Calculated maximum gap near the Fermi level and maximum atomic spin moment for point defects in crystals that contain silicon

None of the numbers in this table were measured. They are the maximum gap near the Fermi level and maximum atomic spin moment of 11 point defects in crystals that contain silicon, computed with PBEsol in Quantum ESPRESSO 7.5.

| crystal | crystal structure | defect | max. gap near the Fermi level (eV) | max. spin moment of an atom (μB) |
|---|---|---|---|---|
| Mg2TiSiO6 | R3 | Ga-doped, cell of 40 atoms | 3.326 | 0.072 |
| ZnCdSiGeO6 | R3 | Al-doped, cell of 40 atoms | 2.459 | 0.075 |
| Si5GeN8 | I-4 | N vacancy (next to 3 Si), cell of 27 atoms | 1.175 | 0.078 |
| MgSiO3 | C2/m | 25% Sb | 1.357 | 0.081 |
| Si2GeN4 | Cc | 25% B | 2.984 | 0.131 |
| Mg2SiO4 | spinel | Ga-doped, cell of 28 atoms | 4.413 | 0.133 |
| ScNbSi2O8 | I-4m2 | Nb-on-Si antisite (site 1 of 2), cell of 36 atoms | 2.802 | 0.142 |
| SiN2 | Pa-3 | Sb-doped, cell of 24 atoms | 2.614 | 0.143 |
| Tl2SiF6 | Fm-3m | Pb-doped, cell of 36 atoms | 3.935 | 0.195 |
| TiSi6C7 | R3m | 4.76% B | 0.266 | 0.215 |
| Y2Si2O7 | C2/m | In-doped, cell of 33 atoms | 4.368 | 0.288 |

In this table, the maximum gap near the Fermi level and the maximum atomic spin moment show no clear relation to each other. The crystals Ga-doped Mg2SiO4 and In-doped Y2Si2O7 have nearly the same maximum gap near the Fermi level, 4.413 eV and 4.368 eV, yet their maximum atomic spin moment differs clearly: 0.133 μB against 0.288 μB. Of all the crystals in the table, Ga-doped Mg2SiO4 has the largest maximum gap near the Fermi level, at 4.413 eV, and TiSi6C7 with 4.76% B has the smallest, at 0.266 eV.